The maximum atomic spin moment and change in volume per atom of 9 tin-doped crystals are given in the table below. None of these values is measured: each was calculated with HSE06 in the unnamed plane-wave code.

```
crystal    crystal structure                      defect  max. spin moment of an atom (μB)  change in volume (%)
SrCaSb                I4/mmm  Sn-doped, cell of 30 atoms                               0.0                 0.077
Sc2Se3                   R-3  Sn-doped, cell of 40 atoms                               0.2                 0.744
Al2O3                   Pbcn  Sn-doped, cell of 40 atoms                               0.2                 3.521
NbGaO4                  C2/m  Sn-doped, cell of 36 atoms                               0.4                 2.143
AuPO4                   C2/c  Sn-doped, cell of 36 atoms                               0.5                 0.127
CuPN2                  I-42d  Sn-doped, cell of 40 atoms                               0.6                 3.607
CaRuPb2O6                R-3  Sn-doped, cell of 30 atoms                               1.7                -0.690
FeCo2Si              Heusler  Sn-doped, cell of 32 atoms                               3.3                 2.626
MnPt3             Cu3Au type  Sn-doped, cell of 32 atoms                               4.4                 1.112
```

Knowing the maximum atomic spin moment of a crystal in this table does not say much about its change in volume per atom. Of the crystals in the table, Sn-doped MnPt3 has the largest maximum atomic spin moment (4.4 μB) and Sn-doped SrCaSb has the smallest maximum atomic spin moment (0.0 μB).